**Computed lattice parameter c, maximum zone-centre phonon frequency without LO shift, mean nearest-neighbour distance and band gap of selected crystals of space group I4/mcm that contain sulfur**

Using PBEsol in VASP, I worked out the lattice parameter c, maximum zone-centre phonon frequency without LO shift, mean nearest-neighbour distance and band gap for 6 crystals of space group I4/mcm that contain sulfur, and these calculated values make up the table below.

| crystal | c (Å) | max. phonon at Γ, no LO shift (cm⁻¹) | mean nearest-neighbour distance (Å) | band gap (eV) |
|---|---|---|---|---|
| SrS2 | 7.61 | 476.2 | 2.424 | 1.165 |
| GaTlS2 | 6.17 | 369.6 | 2.501 | 0.494 |
| InS | 6.54 | 331.3 | 2.686 | 0.000 |
| InTlS2 | 6.63 | 330.0 | 2.698 | 0.651 |
| CsInS2 | 6.89 | 324.8 | 2.738 | 2.136 |
| TlS | 6.81 | 295.1 | 2.752 | 0.248 |

Of the crystals in the table, SrS2 has the highest maximum zone-centre phonon frequency without LO shift (476.2 cm⁻¹) and TlS has the lowest maximum zone-centre phonon frequency without LO shift (295.1 cm⁻¹). The order of the crystals by mean nearest-neighbour distance is the exact reverse of their order by maximum zone-centre phonon frequency without LO shift.